### A look at defect formation energy and maximum shift of a host atom in point defects in crystals that contain aluminium

Each of the 19 point defects in crystals that contain aluminium in this table comes with its defect formation energy and maximum shift of a host atom, as calculated with PET-OMAD-S in UPET 0.3.1.

| crystal | crystal structure | defect | defect formation energy (eV) | max. shift of a host atom (Å) |
|---|---|---|---|---|
| AlGa2InSe6 | R3 | Ga interstitial, cell of 31 atoms | -0.422 | 1.870 |
| Zr4Al2CN | P-3m1 | Al interstitial, cell of 33 atoms | -0.265 | 1.803 |
| SrAl2Ga2 | Imm2 | Ga interstitial, cell of 26 atoms | 1.814 | 1.119 |
| Al3Rh2Ru | P4/mmm | B interstitial, cell of 25 atoms | 1.894 | 0.489 |
| AlIn2Sb3 | I-4m2 | Al vacancy, cell of 29 atoms | 2.156 | 0.437 |
| Al2Ga3P5 | R3m | Ga interstitial, cell of 31 atoms | 2.657 | 0.226 |
| AlGa2P3 | Imm2 | Ga interstitial, cell of 31 atoms | 2.648 | 0.214 |
| NbAl2Ru3 | Cmmm | Nb-on-Ru antisite (14-fold site), cell of 24 atoms | 1.738 | 0.204 |
| Al2GaP3 | C222 | Ga vacancy, cell of 23 atoms | 4.456 | 0.121 |
| AlGaInP3 | P3m1 | Ga-on-P antisite (next to 1 Al and 3 Ga), cell of 24 atoms | 2.488 | 0.111 |
| ZnAl | R-3m | Al vacancy, cell of 49 atoms | 0.536 | 0.101 |
| Al3CuAg2 | P3m1 | Cu vacancy, cell of 23 atoms | 0.869 | 0.101 |
| AlCu | R-3m | Al-on-Cu antisite, cell of 32 atoms | 0.136 | 0.084 |
| Al2Mo | P4/mmm | Mo vacancy, +0.75% biaxial strain in the (001) plane, cell of 47 atoms | 1.586 | 0.081 |
| Al3Pt2 | P-3m1 | Pt vacancy, cell of 44 atoms | 3.161 | 0.078 |
| NbAlRu2 | Heusler | Ru vacancy, cell of 31 atoms | 2.525 | 0.074 |
| NbAlSiC | R3m | Si-on-Al antisite, cell of 28 atoms | 0.412 | 0.068 |
| AlRu | R-3m | Ru vacancy, +1% biaxial strain in the (111) plane, cell of 31 atoms | 1.376 | 0.024 |
| AlMo3 | Pm-3n | Mo-on-Al antisite, cell of 32 atoms | 0.642 | 0.019 |

In this set, the defect formation energy does not follow the maximum shift of a host atom in any obvious way. The Ga vacancy in Al2GaP3 has the highest defect formation energy in the table, at 4.456 eV, and the Ga interstitial in AlGa2InSe6 the lowest, at -0.422 eV.

The defects here are neutral, and their energies refer to atoms exchanged with the pure elements.